### Computed longitudinal speed of sound, refractive index, isotopically pure lattice thermal conductivity at 300 K and formation energy for crystals of three elements

We calculated the longitudinal speed of sound, refractive index, isotopically pure lattice thermal conductivity at 300 K and formation energy of 10 crystals of three elements with PBEsol, using the unnamed code, and list them in the following table.

<table>
<tr><th>crystal</th><th>structure</th><th>longitudinal speed of sound (km/s)</th><th>long-wavelength refractive index</th><th>lattice thermal conductivity at 300 K, single isotopes (W/(m K))</th><th>formation energy (eV/atom)</th></tr>
<tr><td>MgTiO3</td><td>R3c</td><td>8.5</td><td>2.3</td><td>11.43</td><td>-3.0165</td></tr>
<tr><td>ZrGeO4</td><td>Pmn2_1</td><td>7.9</td><td>2.2</td><td>9.95</td><td>-2.5340</td></tr>
<tr><td>Ge5SnN8</td><td>R-3m</td><td>7.9</td><td>2.7</td><td>33.18</td><td>-0.0192</td></tr>
<tr><td>NaTaO3</td><td>R3c</td><td>5.7</td><td>2.3</td><td>3.46</td><td>-2.6987</td></tr>
<tr><td>ZnBeS2</td><td>Pmc2_1</td><td>6.5</td><td>2.4</td><td>25.81</td><td>-0.9492</td></tr>
<tr><td>KTaO3</td><td>cubic perovskite</td><td>7.3</td><td>2.3</td><td>14.97</td><td>-2.7377</td></tr>
<tr><td>LaLuO3</td><td>P-6m2</td><td>5.2</td><td>1.9</td><td>11.12</td><td>-3.2738</td></tr>
<tr><td>MgZnSe2</td><td>Pmc2_1</td><td>4.4</td><td>2.4</td><td>10.18</td><td>-0.9282</td></tr>
<tr><td>Al4GaAs5</td><td>I-4</td><td>5.6</td><td>3.2</td><td>38.87</td><td>-0.4120</td></tr>
<tr><td>RbZnF3</td><td>cubic perovskite</td><td>5.1</td><td>1.6</td><td>2.87</td><td>-2.5426</td></tr>
</table>

Crystals with a higher isotopically pure lattice thermal conductivity at 300 K tend to have a higher refractive index as well. Exceptions exist. One is LaLuO3, whose isotopically pure lattice thermal conductivity at 300 K of 11.12 W/(m K) is higher than the 3.46 W/(m K) of NaTaO3, while its refractive index of 1.9 is lower than the 2.3 of NaTaO3.

The same kind of exception is seen for KTaO3 relative to MgZnSe2. The isotopically pure lattice thermal conductivity at 300 K of KTaO3 is higher at 14.97 W/(m K) versus 10.18 W/(m K), yet its refractive index of 2.3 is lower than the 2.4 found for MgZnSe2. The mean isotopically pure lattice thermal conductivity at 300 K is 10.19 W/(m K) among the 5 crystals that contain oxygen and 22.18 W/(m K) among the rest. Values of isotopically pure lattice thermal conductivity at 300 K range from 2.87 W/(m K) for RbZnF3 to 38.87 W/(m K) for Al4GaAs5.